Using MACE-MPA-0 in MACE 0.3.16, Young's modulus, density and bulk modulus were calculated for 9 crystals of space group Imm2, and the table gives the results.

```
crystal	Young's modulus (GPa)	density (g/cm³)	bulk modulus (GPa)
Ga3In2Sb5	57.16	5.40	45.4
Al2Ga2InSb5	61.22	4.91	48.7
Zn3SeO2	84.16	5.56	94.1
YZrFe2Co2	107.75	7.53	117.4
Al7CoW4	129.99	9.33	151.9
Mg2ZnCdO4	176.32	5.51	143.7
Al2CoNi	223.34	6.03	177.6
ZrSiGeSnO8	232.13	5.55	187.4
PdRh7Mo	324.02	11.75	252.0
```

- A tendency is clear: where the density is higher, the bulk modulus is mostly higher too.
- Against the trend, the bulk modulus of YZrFe2Co2 (117.4 GPa) is lower than that of ZrSiGeSnO8 (187.4 GPa), even though the density of YZrFe2Co2 is higher, 7.53 g/cm³ against 5.55 g/cm³.
- Zn3SeO2 and ZrSiGeSnO8 have nearly the same density, 5.56 g/cm³ and 5.55 g/cm³, yet clearly different values of bulk modulus: 94.1 GPa and 187.4 GPa.